Computed change in volume per atom, maximum gap near the Fermi level and distance to the site's neighbours for point defects in crystals that contain oxygen

The change in volume per atom, maximum gap near the Fermi level and distance to the site's neighbours of the 18 point defects in crystals that contain oxygen in the following table are calculated values, obtained with PBE as implemented in Quantum ESPRESSO 7.5.

| crystal | crystal structure | defect | change in volume (%) | max. gap near the Fermi level (eV) | mean distance to neighbours (Å) |
|---|---|---|---|---|---|
| MgO | rock salt | Cl-doped, cell of 54 atoms | 4.57 | 4.19 | 2.3755 |
| ZrO2 | Ccce | La-doped, +1.5% biaxial strain in the (110) plane, cell of 24 atoms | 2.46 | 4.05 | 2.4041 |
| HfO2 | P2_1/c | Cu-doped, cell of 24 atoms | −0.85 | 3.72 | 2.1680 |
| LaGaO3 | R-3c | Si-doped, cell of 30 atoms | −0.04 | 2.92 | 1.8451 |
| SrTiO3 | P4/mmm | La-doped, +1% biaxial strain in the (001) plane, cell of 30 atoms | −0.14 | 2.04 | 2.7590 |
| BaTiO3 | Amm2 | 5.56% Cl | 4.83 | 1.95 | 2.4219 |
| LuBi2ClO4 | P4/mmm | 12.5% Ti | −1.58 | 1.74 | 1.9379 |
| BaZrO3 | cubic perovskite | 4.17% As | 4.16 | 1.50 | 2.5153 |
| ZnBeO2 | I-42d | Cu-doped, cell of 32 atoms | 3.66 | 1.30 | 1.9561 |
| MgZnO2 | P3m1 | 8.33% F | 2.85 | 1.29 | 2.2092 |
| In2O3 | R-3c | 25% Ga | −6.41 | 1.22 | 2.0543 |
| Sr3Ti2O7 | I4/mmm | 7.14% N | 0.73 | 1.03 | 2.0299 |
| Ga2O3 | C2/m | 25% Ge | 4.10 | 0.97 | 1.9119 |
| Zr2HfSiO8 | Cmmm | V-doped, cell of 48 atoms | −1.39 | 0.78 | 2.0000 |
| HfTiGe2O8 | Cmmm | V-doped, cell of 24 atoms | 0.40 | 0.62 | 1.9560 |
| BaSrTi2O6 | I4mm | 4.17% As | 13.00 | 0.60 | 2.4752 |
| Cu5Ag3O4 | P2/m | Pb-doped, cell of 24 atoms | 2.94 | 0.51 | 2.4425 |
| ZnO | zinc blende | In-doped, cell of 32 atoms | 2.64 | 0.43 | 2.1024 |

The distance to the site's neighbours and the maximum gap near the Fermi level show no clear relation to each other in this table. Although the distance to the site's neighbours of La-doped ZrO2 (2.4041 Å) is almost equal to that of BaTiO3 with 5.56% Cl (2.4219 Å), their maximum gaps near the Fermi level differ markedly, at 4.05 eV and 1.95 eV.